Here are calculated values for 12 crystals with the Heusler structure, covering density of states at the Fermi level and lattice parameter a, obtained with r2SCAN using the unnamed code. The mean atomic mass is included for reference and follows from the formula, not from any calculation.

```
crystal  DOS at the Fermi level (states/eV per atom)   a (Å)  mean atomic mass (u)
Ta2HgMo                                        0.221  6.5763                 164.6
Ta2InMo                                        1.468  6.5981                 143.2
Ta2CdMo                                        0.187  6.5661                 142.6
Ta2GaMo                                        1.250  6.4182                 131.9
LiTa2Mo                                        0.758  6.3802                 116.2
TiTaRu2                                        0.738  6.2244                 107.7
ScTaRu2                                        0.103  6.3291                 107.0
TaAlRu2                                        0.010  6.1465                 102.5
NbNiMo2                                        1.594  6.2088                  85.9
TiNbMo2                                        1.146  6.3727                  83.2
NbAlMo2                                        0.816  6.3373                  77.9
Ni2CuSn                                        0.517  5.9166                  74.9
```

As a rough rule in this table, the mean atomic mass is higher for crystals whose lattice parameter a is larger, although not every pair follows it. The trend breaks for TiNbMo2 relative to TiTaRu2, where a larger lattice parameter a (6.3727 Å rather than 6.2244 Å) comes with a mean atomic mass that is lower, namely 83.2 u rather than 107.7 u.

Looking at the lattice parameter a, the extremes are Ta2InMo at 6.5981 Å and Ni2CuSn at 5.9166 Å. Taking only the 8 crystals that contain molybdenum, the average lattice parameter a is 6.4322 Å, compared with 6.1541 Å for those that do not.